### Table of formation energy and mean nearest-neighbour distance for crystals that contain titanium

For 9 crystals that contain titanium we computed the formation energy and mean nearest-neighbour distance at the rev-vdW-DF2 level in CP2K. The results are given in the following table. The mean atomic mass needs no calculation of this kind, since the formula fixes it.

| crystal | formation energy (eV/atom) | mean atomic mass (u) | mean nearest-neighbour distance (Å) |
|---|---|---|---|
| Ti2PtW (P4/mmm) | −0.540 | 118.7 | 2.7213 |
| TiTa (Cmmm) | 0.064 | 114.4 | 2.8270 |
| HfTiTa2Si8 (P2) | −0.460 | 67.7 | 2.5692 |
| Ti3SnS8 (P-4m2) | −0.958 | 43.2 | 2.4355 |
| TiWSe4 (Pmma) | −0.728 | 91.3 | 2.5549 |
| TiTaC2 (R3m) | −0.275 | 63.2 | 2.0536 |
| Ti3SiGe4 (P-43m) | 0.436 | 57.8 | 2.4834 |
| TiMoN2 (P4/mmm) | −1.144 | 43.0 | 2.1421 |
| ZrTiC2 (P4/mmm) | −0.892 | 40.8 | 2.2636 |

Broadly speaking, the crystals whose mean atomic mass is higher are also the ones whose mean nearest-neighbour distance is larger. One exception is TiTaC2 compared with Ti3SnS8: TiTaC2 has the higher mean atomic mass of the two (63.2 u against 43.2 u), yet its mean nearest-neighbour distance is smaller (2.0536 Å against 2.4355 Å). The largest mean nearest-neighbour distance in the table belongs to TiTa (2.8270 Å), and the smallest to TiTaC2 (2.0536 Å).